The following 9 crystals that contain selenium were calculated with PBEsol in VASP, and the table gives their density and volume per atom. Unlike the other columns, the mean atomic mass is obtained from the formula and not computed.

| crystal | structure | mean atomic mass (u) | density (g/cm³) | volume per atom (Å³) |
|---|---|---|---|---|
| CdSe | rock salt | 95.69 | 7.094 | 22.40 |
| MgSe | rock salt | 51.64 | 4.243 | 20.21 |
| As2Se | P1 | 76.27 | 5.794 | 21.86 |
| TaSe2 | CdI2 type | 112.96 | 8.782 | 21.36 |
| BeTeSe4 | I-4 | 75.42 | 5.261 | 23.80 |
| PtSeS | P3m1 | 102.04 | 9.149 | 18.52 |
| CaSe | NiAs type | 59.52 | 3.837 | 25.76 |
| Cd3Se | I4/mmm | 104.05 | 7.454 | 23.18 |
| WSeS | P-3m1 | 98.29 | 8.435 | 19.35 |

In general, the density is lower where the volume per atom is larger. The relation is a tendency, not a rule. Cd3Se and MgSe do not follow this tendency. Cd3Se has the larger volume per atom (23.18 Å³ against 20.21 Å³), but its density (7.454 g/cm³) is higher than that of MgSe (4.243 g/cm³). Despite its larger volume per atom, Cd3Se has the higher density. Its atoms are heavier on average (104.05 u against 51.64 u for MgSe), and density is mean atomic mass divided by volume per atom.